Computed density of states near the Fermi level and maximum atomic spin moment, point defects in crystals that contain chromium

The following table holds calculated density of states near the Fermi level and maximum atomic spin moment for 10 point defects in crystals that contain chromium. We run all calculations with PBE in SIESTA.

| crystal | crystal structure | defect | DOS within 0.4 eV of the Fermi level (states/eV per atom) | max. spin moment of an atom (μB) |
|---|---|---|---|---|
| Cr2HgS4 | spinel | Cr vacancy, cell of 27 atoms | 0.286 | 2.90 |
| TiCrO4 | Cmmm | V-doped, cell of 24 atoms | 0.299 | 2.11 |
| Hf2CrN3 | P-3m1 | 12.5% Zr | 0.323 | 2.10 |
| CrCoS2Br2 | – | Br-on-S antisite (site 2 of 2), sheet, cell of 36 atoms | 0.364 | 3.02 |
| Cr2Se3 | R-3 | Cr vacancy (site 1 of 3), cell of 29 atoms | 0.373 | 3.13 |
| Cr2FeS4 | spinel | Fe vacancy, cell of 27 atoms | 0.403 | 3.39 |
| LaCrSb3 | Pbcm | 12.5% V | 0.537 | 2.97 |
| BaCr2As2 | I4/mmm | Cs-doped, cell of 25 atoms | 0.648 | 2.55 |
| CrSb2 | I4/mcm | Sb vacancy, cell of 23 atoms | 0.706 | 2.76 |
| LiCrRu2 | Heusler | Mn-doped, cell of 32 atoms | 0.760 | 3.00 |

The density of states near the Fermi level ranges from 0.286 states/eV per atom for the Cr vacancy in Cr2HgS4 to 0.760 states/eV per atom for Mn-doped LiCrRu2. In this table, density of states near the Fermi level and maximum atomic spin moment show no clear relation.